In this example we computed the density of states near the Fermi level and net spin moment per atom of 9 crystals that contain molybdenum. Every calculation used LAK and was run in VASP 6.6.1. As a first step, done beforehand, the crystal structures had been relaxed with PBEsol.

```json
[
  {"crystal": "Co2Mo", "structure": "cubic Laves", "DOS within 0.2 eV of the Fermi level (states/eV per atom)": 0.650, "net moment per atom (μB)": 1.5},
  {"crystal": "MnMo", "structure": "R-3m", "DOS within 0.2 eV of the Fermi level (states/eV per atom)": 1.118, "net moment per atom (μB)": 1.3},
  {"crystal": "MnMoB2O6", "structure": "R-3", "DOS within 0.2 eV of the Fermi level (states/eV per atom)": 0.241, "net moment per atom (μB)": 0.7},
  {"crystal": "InFeMo", "structure": "I4mm", "DOS within 0.2 eV of the Fermi level (states/eV per atom)": 0.511, "net moment per atom (μB)": 0.7},
  {"crystal": "CoRu2Mo", "structure": "P-6m2", "DOS within 0.2 eV of the Fermi level (states/eV per atom)": 0.873, "net moment per atom (μB)": 0.6},
  {"crystal": "ZrCoMoSi2", "structure": "I-4m2", "DOS within 0.2 eV of the Fermi level (states/eV per atom)": 0.627, "net moment per atom (μB)": 0.5},
  {"crystal": "HfMoO4", "structure": "Cmmm", "DOS within 0.2 eV of the Fermi level (states/eV per atom)": 0.211, "net moment per atom (μB)": 0.3},
  {"crystal": "Ba2CeMoO6", "structure": "P4/mmm", "DOS within 0.2 eV of the Fermi level (states/eV per atom)": 0.196, "net moment per atom (μB)": 0.2},
  {"crystal": "La2MoN2O2", "structure": "P-6m2", "DOS within 0.2 eV of the Fermi level (states/eV per atom)": 0.120, "net moment per atom (μB)": 0.2}
]
```

The density of states near the Fermi level was highest for MnMo at 1.118 states/eV per atom and lowest for La2MoN2O2 at 0.120 states/eV per atom. The net spin moment per atom and the density of states near the Fermi level tended to move together. Crystals whose net spin moment per atom was larger mostly had a density of states near the Fermi level that was higher. The trend breaks for MnMoB2O6 and ZrCoMoSi2. Although the net spin moment per atom of MnMoB2O6 is larger (0.7 μB, compared with 0.5 μB for ZrCoMoSi2), the density of states near the Fermi level of MnMoB2O6 is lower (0.241 states/eV per atom, compared with 0.627 states/eV per atom). It was also useful to average by group. For the 4 crystals that contain oxygen, the mean density of states near the Fermi level came to 0.192 states/eV per atom, compared with 0.756 states/eV per atom for the remaining crystals.